# Computed mean nearest-neighbour distance and electron affinity of films that contain scandium

Listed below are 15 films that contain scandium together with their mean nearest-neighbour distance and electron affinity. These quantities were computed with PBEsol, and the calculations were run in the unnamed code.

| crystal | crystal structure | film | mean nearest-neighbour distance (Å) | electron affinity (eV) |
|---|---|---|---|---|
| ScVO4(001) | I4_1/a | 7.9 Å | 1.78 | 5.36 |
| Sc2TeS2(010) | Immm | 7.6 Å | 2.56 | 4.29 |
| Sc2GaInN4(010) | P2_1/m | 4.7 Å | 1.99 | 4.17 |
| ScGe2SbTe5(010) | Cm | 11.9 Å | 2.78 | 3.94 |
| ScAl2InO6(010) | P2_1/c | 7.7 Å | 1.81 | 3.93 |
| ScNiSb(110) | half-Heusler | 19.2 Å | 2.57 | 3.82 |
| ScGaO3(11-20) | R3c | 5.2 Å | 1.93 | 3.65 |
| Sc2InN3(10-10) | P-3m1 | 8.4 Å | 2.08 | 3.46 |
| Sc5AlN6(100) | C2/m | 13.2 Å | 2.14 | 3.34 |
| ScAlIn2N4(010) | Cm | 3.4 Å | 1.90 | 3.05 |
| ScGaN2(10-10) | R-3m | 4.5 Å | 1.93 | 3.02 |
| Y2ScGaN4(010) | Cm | 8.1 Å | 2.07 | 2.83 |
| YScN2(010) | C2/m | 6.6 Å | 2.12 | 2.17 |
| Sc6TeO12(11-20) | R-3 | 9.2 Å | 1.96 | 2.07 |
| CuScO2(11-20) | – | 10 Å, Sc at the surface | 1.86 | 2.02 |

Of all the entries, ScVO4(001) shows the largest electron affinity (5.36 eV), while CuScO2(11-20) shows the smallest electron affinity (2.02 eV). Within this table, the mean nearest-neighbour distance and the electron affinity show no clear relation to each other.